## Minimum direct gap and volume per atom of crystals of space group P6_3/mmc

The values of minimum direct gap and volume per atom in this table are calculated, not measured. They come from vdW-DF-cx runs in SIESTA 5.4.2 for 18 crystals of space group P6_3/mmc.

```
crystal  minimum direct gap (eV)  volume per atom (Å³)
K3P                         0.41                 34.67
Na3P                        0.47                 23.92
GaSe                        0.80                 24.87
MoTe2                       1.01                 25.50
WTe2                        1.03                 25.40
ScN                         1.10                 13.29
MoSe2                       1.43                 20.57
MgI2                        1.50                 41.61
GaCuO2                      1.54                 11.15
LiNbO2                      1.65                  9.59
GaAgO2                      1.66                 12.24
WS2                         1.86                 17.66
Li3P                        2.10                 15.20
MgBr2                       2.54                 32.17
ScAgO2                      2.55                 13.71
BaS                         2.92                 39.13
MgCl2                       3.76                 26.58
MgF2                        5.63                 13.76
```

These data show no clear trend of minimum direct gap with volume per atom. The mean volume per atom is 11.67 Å³ for the 4 crystals that contain oxygen. It is 25.31 Å³ for the remaining ones. The volume per atom hardly separates ScAgO2 (13.71 Å³) from MgF2 (13.76 Å³). The minimum direct gap does, with 2.55 eV against 5.63 eV. Of all entries, MgI2 shows the largest volume per atom (41.61 Å³). The smallest volume per atom belongs to LiNbO2 (9.59 Å³).